Lead vacancies in crystals that contain lead compared by outward shift of the neighbours and maximum shift of a host atom

We calculate the outward shift of the neighbours and maximum shift of a host atom of 12 lead vacancies in crystals that contain lead. We use MACE-MPA-0 and run the calculations in MACE. The table below shows the results.

```
crystal      crystal structure                                      defect  mean outward shift of neighbours (Å)  max. shift of a host atom (Å)
GePb               zinc blende                Pb vacancy, cell of 31 atoms                                -0.894                            2.9
CrPb2O5                   C2/m  Pb vacancy (3-fold site), cell of 31 atoms                                 0.468                            0.9
CsPbBr3                 I4/mcm                Pb vacancy, cell of 29 atoms                                -0.037                            0.8
KNaLi6Pb2O8                 P1  Pb vacancy (site 1 of 2), cell of 35 atoms                                 0.320                            0.7
ScTaPb2O6                 Amm2                Pb vacancy, cell of 29 atoms                                 0.227                            0.3
AlPbS2F                 P4/mmm                Pb vacancy, cell of 29 atoms                                -0.002                            0.3
GePbC2                    P3m1  Pb vacancy (site 1 of 2), cell of 31 atoms                                 0.106                            0.2
Pb5TeS4                   R-3m  Pb vacancy (site 2 of 3), cell of 29 atoms                                 0.167                            0.2
Sn3Pb3Se5S                P3m1  Pb vacancy (site 2 of 3), cell of 35 atoms                                 0.088                            0.2
Li2MgPb                Heusler                Pb vacancy, cell of 31 atoms                                -0.074                            0.1
Sn3PbTe4                 Pm-3m                Pb vacancy, cell of 31 atoms                                -0.035                            0.1
PbSe                 rock salt                Pb vacancy, cell of 31 atoms                                 0.049                            0.0
```

The Pb vacancy in CrPb2O5 has the largest outward shift of the neighbours in the table, at 0.468 Å. The Pb vacancy in GePb has the smallest, at -0.894 Å. We find no clear link between the outward shift of the neighbours and the maximum shift of a host atom in these crystals. The mean outward shift of the neighbours is 0.338 Å for the 3 crystals that contain oxygen and -0.070 Å for all others.